## Summary of formation energy, band gap and volume per atom across crystals of space group C2

The table lists formation energy, band gap and volume per atom for 8 crystals of space group C2, calculated with PBEsol in VASP.

```
crystal         formation energy (eV/atom)  band gap (eV)  volume per atom (Å³)
B3AsO6                              −2.170          4.612                  10.9
HfSi2Ge3N8                          −0.694          1.790                  11.1
AlAgSiTe2Se2                        −0.335          1.439                  26.8
AlGaAsP                             −0.422          1.129                  21.5
In6BiSbAs2P2                        −0.094          0.000                  29.7
TaNb3P4                             −1.085          0.000                  15.5
Al3Ga6In2SbP12                      −0.286          0.000                  21.6
Ag2HgSnSe2S2                        −0.217          0.000                  25.6
```

The volume per atom ranges from 10.9 Å³ for B3AsO6 to 29.7 Å³ for In6BiSbAs2P2. Crystals with a higher formation energy mostly have a larger volume per atom. Not every pair follows this. For HfSi2Ge3N8 the formation energy is −0.694 eV/atom, for TaNb3P4 it is −1.085 eV/atom, yet the volume per atom of HfSi2Ge3N8, at 11.1 Å³, is smaller than the 15.5 Å³ of TaNb3P4.